### Computed bulk modulus, Debye temperature and shear modulus of crystals of space group C2 that contain sulfur

Recorded below are the bulk modulus, Debye temperature and shear modulus of 19 crystals of space group C2 that contain sulfur. Every value was calculated with PET-OMAD-S using UPET 0.3.1.

```
crystal,bulk modulus (GPa),elastic Debye temperature (K),shear modulus (GPa)
Zn2Cu4SiGeS8,84.71,363,34.92
Ga4Cu2P2SeS3,78.88,346,35.86
Ga4Cu2P2Se3S,73.94,317,33.90
Al3GaAg4S8,70.59,262,19.25
AlGa3Ag4S8,69.13,256,20.24
In4SeS5,74.42,253,23.32
Al2Ag2SeS3,67.05,246,17.87
Mg6TeSe3S2,46.10,244,14.28
ZnHgSiSe2S2,39.98,229,20.69
Sc2BiSbS4,62.89,225,17.88
SiGeSe2S2,21.19,215,13.05
Al2Ag2Se3S,40.14,211,15.66
Zn2Cd4Te4SeS,47.05,183,16.22
Li2In2Te3S,28.01,173,11.99
In2Ag2Te3S,43.77,165,13.87
Li2In4Bi2SeS3,34.56,163,11.62
Li2In4Bi2Se3S,33.25,155,11.31
In2Au2Te3S,37.23,155,15.10
Hg6TeSe3S2,49.79,142,13.21
```

Sorting the table by Debye temperature shows the shear modulus increasing for the most part. A departure from this is found for SiGeSe2S2 and In2Au2Te3S. Although the Debye temperature of SiGeSe2S2 is higher (215 K versus 155 K), its shear modulus is lower (13.05 GPa versus 15.10 GPa). A further exception is Mg6TeSe3S2: its Debye temperature of 244 K is higher than the 183 K of Zn2Cd4Te4SeS, yet its shear modulus of 14.28 GPa is lower than the 16.22 GPa of Zn2Cd4Te4SeS. The highest shear modulus belongs to Ga4Cu2P2SeS3 (35.86 GPa) and the lowest to Li2In4Bi2Se3S (11.31 GPa).